### Values of longitudinal speed of sound and shear modulus for a set of crystals of space group P6_3/mmc

Below are the longitudinal speed of sound and shear modulus of 14 crystals of space group P6_3/mmc. None of these numbers comes from experiment. They were all calculated in VASP 6.6.1 at the PBEsol level.

```
crystal,longitudinal speed of sound (km/s),shear modulus (GPa)
KLiS,5.4,21
CsLiS,3.7,17
NaLiS,5.7,23
Hf2AlN,5.5,116
ScTi2N,7.0,69
Hf2InN,4.8,97
AlInO3,7.4,91
ZrBeSi,7.9,123
V2SnC,5.9,82
LiTaTe2,3.6,37
La,2.8,19
ScAlO3,9.5,105
SrInSn,3.4,23
RbLiS,4.4,19
```

There is a trend here. As the longitudinal speed of sound goes up, the shear modulus tends to go up too. Expect some exceptions. The trend does not hold for every pair. Compare KLiS with LiTaTe2. The longitudinal speed of sound of KLiS is 5.4 km/s, that of LiTaTe2 is 3.6 km/s. But the shear modulus of KLiS is lower, at 21 GPa against 37 GPa. In the series NaLiS 23 GPa, KLiS 21 GPa, RbLiS 19 GPa, CsLiS 17 GPa, one element moves down its group. With each step the shear modulus gets smaller. Take KLiS and Hf2AlN. By longitudinal speed of sound they are almost twins, at 5.4 km/s and 5.5 km/s. By shear modulus they differ clearly, at 21 GPa and 116 GPa. Start with the extremes. ZrBeSi has the highest shear modulus in the table, at 123 GPa. CsLiS has the lowest, at 17 GPa.